We report the band gap, ionisation energy and electron affinity of 15 films that contain gallium. Each value was calculated with PBEsol, as implemented in the unnamed plane-wave code.

| crystal | crystal structure | film | band gap (eV) | ionisation energy (eV) | electron affinity (eV) |
|---|---|---|---|---|---|
| AlGaIn2P4(010) | Cm | 8.0 Å | 1.270 | 5.4 | 4.2 |
| GaInS2(100) | Pmn2_1 | 3.8 Å | 1.217 | 5.7 | 4.5 |
| ScGa2N3(110) | – | 10 Å, Sc at the surface | 1.192 | 3.2 | 2.0 |
| Ga2InP3(10-10) | P6_3mc | 10.2 Å | 0.997 | 5.1 | 4.1 |
| GaAlN2(110) | P4/mmm | 8.3 Å | 0.980 | 4.4 | 3.4 |
| Ga3Bi2P(100) | Imm2 | 4.2 Å | 0.969 | 4.7 | 3.7 |
| GaAlP2(11-20) | R3m | 9.6 Å | 0.894 | 5.5 | 4.6 |
| Al2Ga3Sb4As(100) | Imm2 | 4.3 Å | 0.773 | 4.9 | 4.2 |
| AlGa2InSb4(11-20) | R3m | 8.8 Å | 0.651 | 4.7 | 4.0 |
| Ga5SbAs2P2(100) | Imm2 | 8.0 Å | 0.574 | 4.7 | 4.1 |
| AlGa2Sb3(110) | C222_1 | 11.6 Å | 0.524 | 4.6 | 4.1 |
| GaIn5N6(10-10) | P31m | 10.4 Å | 0.440 | 5.3 | 4.9 |
| AlGaBi2(11-20) | P3m1 | 11.2 Å | 0.417 | 4.4 | 4.0 |
| GaInBiAs(11-20) | R3m | 11.0 Å | 0.322 | 4.4 | 4.1 |
| Ga3InSbAs3(010) | Cm | 6.2 Å | 0.162 | 4.9 | 4.8 |

- Crystals with a larger electron affinity tend to have a higher ionisation energy as well.
- The trend does not hold for GaInBiAs(11-20) and Ga3Bi2P(100). Although the electron affinity of GaInBiAs(11-20) is larger (4.1 eV compared with 3.7 eV), its ionisation energy is lower, at 4.4 eV against 4.7 eV.
- Averaged over the 3 crystals that contain nitrogen, the electron affinity is 3.4 eV, against 4.2 eV for the other crystals.
- The electron affinity is largest for GaIn5N6(10-10) (4.9 eV) and smallest for ScGa2N3(110) (2.0 eV).